# Calculated defect formation energy, outward shift of the neighbours and maximum shift of a host atom of point defects in crystals that contain sulfur

For 9 point defects in crystals that contain sulfur, we report the defect formation energy, outward shift of the neighbours and maximum shift of a host atom as obtained from calculations with PBE, run in VASP 6.6.1.

| crystal | crystal structure | defect | defect formation energy (eV) | mean outward shift of neighbours (Å) | max. shift of a host atom (Å) |
|---|---|---|---|---|---|
| Zn2CdS3 | R3 | Cd vacancy (site 1 of 2), cell of 23 atoms | 3.8 | −0.122 | 0.145 |
| Zn3Cd2SeS4 | R3m | Cd vacancy (site 2 of 2), cell of 29 atoms | 3.6 | −0.174 | 0.188 |
| CuIr2S4 | spinel | Ir vacancy, cell of 27 atoms | 2.2 | 0.102 | 0.170 |
| GeSn2Te2S | P3m1 | Te-on-Sn antisite (3-fold site), cell of 24 atoms | 1.5 | 0.437 | 0.529 |
| InPS4 | I-4 | In vacancy, cell of 29 atoms | 3.9 | 0.357 | 1.084 |
| BiSb3Te3S3 | – | Sb-on-S antisite (next to 2 Bi and 1 Sb), sheet, cell of 20 atoms | 1.1 | −0.083 | 0.438 |
| HfSn3S8 | R-3m | S vacancy (next to 1 Hf and 2 Sn), cell of 23 atoms | 1.1 | 0.160 | 0.521 |
| CdS | I-4m2 | Cd vacancy, −0.5% biaxial strain in the (001) plane, cell of 31 atoms | 2.8 | −0.077 | 0.079 |
| Mg2ZnS3 | Immm | Zn-on-S antisite (site 2 of 2), cell of 30 atoms | 4.5 | 0.102 | 0.372 |

As a rule, though not without exceptions, the crystals whose maximum shift of a host atom is larger are also those whose outward shift of the neighbours is larger. An example that runs the other way is the Cd vacancy in Zn3Cd2SeS4, whose maximum shift of a host atom of 0.188 Å is larger than the 0.079 Å of the Cd vacancy in CdS, while its outward shift of the neighbours, −0.174 Å, is smaller than the −0.077 Å found for the Cd vacancy in CdS.